**Calculated substitution energy, distance to the site's neighbours and change in volume per atom of aluminium-doped crystals**

The table below lists the substitution energy, distance to the site's neighbours and change in volume per atom of 10 aluminium-doped crystals, as calculated with PET-MAD-S 1.6 in UPET 0.3.1.

| crystal | crystal structure | defect | substitution energy (eV) | mean distance to neighbours (Å) | change in volume (%) |
|---|---|---|---|---|---|
| SiSnC2 | R3m | Al-doped, cell of 28 atoms | 0.40 | 2.0823 | 1.15 |
| HgZnTe2 | R3m | Al-doped, cell of 28 atoms | 0.07 | 2.6830 | 0.84 |
| CoSi2 | I4/mmm | Al-doped, −1.2% biaxial strain in the (001) plane, cell of 24 atoms | 0.21 | 2.3490 | 0.81 |
| W2MoSi6 | C2/m | Al-doped, cell of 27 atoms | −0.02 | 2.6291 | 0.60 |
| NbReSi | P-62m | Al-doped, cell of 27 atoms | 0.68 | 2.4752 | 0.37 |
| GaIn2Sb2As | Cm | Al-doped, cell of 36 atoms | −0.14 | 2.6159 | 0.07 |
| Ge7SnC4 | Cm | Al-doped, cell of 36 atoms | −0.89 | 2.0725 | −0.02 |
| PdIrGe | P-62m | Al-doped, cell of 27 atoms | −0.65 | 2.5563 | −0.24 |
| CaBe2Ge2 | P4/nmm | Al-doped, cell of 30 atoms | −0.04 | 2.4302 | −0.26 |
| Si2GeC | P3m1 | Al-doped, cell of 36 atoms | −0.05 | 1.9286 | −0.47 |

As a rule, though not always, the crystals whose substitution energy is higher are also those whose change in volume per atom is larger. Not every pair fits, however. For Al-doped NbReSi and Al-doped HgZnTe2 the substitution energy is 0.68 eV and 0.07 eV, and the change in volume per atom is 0.37 % and 0.84 %, so the higher substitution energy here goes with the smaller change in volume per atom. Dividing the table into the 4 crystals that contain germanium and those that do not gives mean change in volume per atom values of −0.25 % and 0.64 % respectively.